# Computed outward shift of the neighbours, defect formation energy and density of states near the Fermi level for a set of point defects in crystals that contain selenium

The table lists the outward shift of the neighbours, defect formation energy and density of states near the Fermi level of 6 point defects in crystals that contain selenium, calculated with rev-vdW-DF2 in Quantum ESPRESSO 7.5.

```
crystal	crystal structure	defect	mean outward shift of neighbours (Å)	defect formation energy (eV)	DOS within 0.4 eV of the Fermi level (states/eV per atom)
NbW3Se7S	P3m1	W-on-Se antisite (site 7 of 7), cell of 36 atoms	-0.301	4.7	0.291
TiWSe4	P-6m2	Se vacancy (next to 3 W), cell of 23 atoms	-0.063	3.5	0.391
TaMoSe4	P-6m2	Se vacancy (next to 3 Mo), cell of 23 atoms	-0.026	3.3	0.489
Pt5TeSe8S	P3m1	Pt vacancy (site 5 of 5), cell of 44 atoms	-0.009	1.9	0.345
NbMoSe2S2	P-6m2	S-on-Se antisite, cell of 24 atoms	-0.025	-0.5	0.475
ZrPtSe3S	P3m1	S-on-Se antisite (site 2 of 3), cell of 24 atoms	-0.026	-0.5	0.145
```

In general, a higher defect formation energy goes with a smaller outward shift of the neighbours in this table, although the relation does not hold for every pair. One deviation is found for the Pt vacancy in Pt5TeSe8S and the S-on-Se antisite in ZrPtSe3S. The defect formation energy is 1.9 eV for the Pt vacancy in Pt5TeSe8S and −0.5 eV for the S-on-Se antisite in ZrPtSe3S, while the outward shift of the neighbours is −0.009 Å and −0.026 Å, so the outward shift of the neighbours of the Pt vacancy in Pt5TeSe8S is larger despite its higher defect formation energy. The defects are neutral, and their energies are given for atoms exchanged with the pure elements.